Crystals that contain nitrogen: computed mean nearest-neighbour distance and density

The following mean nearest-neighbour distance and density of 9 crystals that contain nitrogen were calculated with UPET 0.3.1 at the PET-OMat-S level. Values of mean atomic mass come from the chemical formula rather than from the calculations.

```
crystal           mean atomic mass (u)  mean nearest-neighbour distance (Å)  density (g/cm³)
HfSiGe4N8 (C2/m)                    44                               1.9356              6.8
YAl3N4 (P3m1)                       28                               1.9423              3.8
ZrTi2N3 (I4/mmm)                    38                               2.1084              6.0
V2WCN2 (Amm2)                       54                               2.1139              9.6
Zr3Ti3N4 (Cm)                       47                               2.1240              6.0
Zr2NbN3 (I4/mmm)                    53                               2.2310              7.5
Zr5TiN6 (C2/m)                      49                               2.2446              6.9
In4As3N (Amm2)                      87                               2.4402              5.6
Ba6In5N (R-3c)                     118                               2.9427              5.3
```

The mean atomic mass tends to follow the mean nearest-neighbour distance: a larger mean nearest-neighbour distance usually comes with a higher mean atomic mass. Zr5TiN6 and V2WCN2 go against this tendency: Zr5TiN6 has the larger mean nearest-neighbour distance (2.2446 Å against 2.1139 Å), yet its mean atomic mass is lower (49 u against 54 u). The mean nearest-neighbour distance of Ba6In5N, 2.9427 Å, is the largest mean nearest-neighbour distance listed, while that of HfSiGe4N8, 1.9356 Å, is the smallest mean nearest-neighbour distance.